**Table of effective hole mass and minimum direct gap for crystals of four elements**

I ran PBEsol calculations in Quantum ESPRESSO 7.5 for 9 crystals of four elements, and the table collects the resulting effective hole mass and minimum direct gap.

```
crystal      structure  hole mass (mₑ)  minimum direct gap (eV)
Sc3AlInN5         I4mm           0.342                     0.30
GaAsP2Se6         P2_1           0.619                     0.44
LiZnInS2         I-4m2           0.490                     1.36
AlGa2InP4           Pm           0.236                     1.46
Al2GaIn2P5          Cm           0.252                     1.58
TaNb2VO10           Pm           2.261                     1.85
CaMgTi2O6         Imm2           0.972                     2.41
ZrHf2TiO8         C2/m           2.186                     2.54
Al4GaIn3O12         R3           2.618                     2.73
```

Of all the entries, Al4GaIn3O12 comes out with the largest minimum direct gap (2.73 eV) and Sc3AlInN5 with the smallest (0.30 eV). The minimum direct gap and the effective hole mass broadly move together here. A larger minimum direct gap usually means a larger effective hole mass, though not in every case. The trend does not hold everywhere. Al2GaIn2P5 has a larger minimum direct gap than GaAsP2Se6 (1.58 eV vs. 0.44 eV), and still its effective hole mass (0.252 mₑ) is smaller than that of GaAsP2Se6 (0.619 mₑ). Splitting the table helps here: the 4 crystals that contain oxygen average 2.38 eV in minimum direct gap, the others 1.03 eV.

These calculations do not show which of the crystals can be made in practice, and some are known only on paper.